The table below lists the surface energy and work function of 10 films with (10-10) faces, calculated with PBEsol in the unnamed code.

```
crystal,crystal structure,film,surface energy (J/m²),work function (eV)
Pd(10-10),hcp,7.1 Å,1.7,5.4
HfCr2(10-10),P6_3/mmc,13.0 Å,2.9,3.8
AuSn(10-10),NiAs type,18.8 Å,0.7,4.3
Al3Pt2(10-10),P-3m1,3.6 Å,2.1,4.6
TiSe(10-10),NiAs type,8.7 Å,1.1,3.9
Sn3Te2S(10-10),P-3m1,11.2 Å,0.4,4.4
K2RhF6(10-10),P-3m1,14.8 Å,0.2,5.3
AlAgO2(10-10),R-3m,6.7 Å,2.5,5.4
HfRe2(10-10),P6_3/mmc,13.6 Å,3.1,4.1
Co2PtSi6(10-10),P-3m1,6.6 Å,1.9,4.9
```

The surface energy was highest for HfRe2(10-10) (3.1 J/m²) and lowest for K2RhF6(10-10) (0.2 J/m²). The data showed no consistent trend between the work function and the surface energy.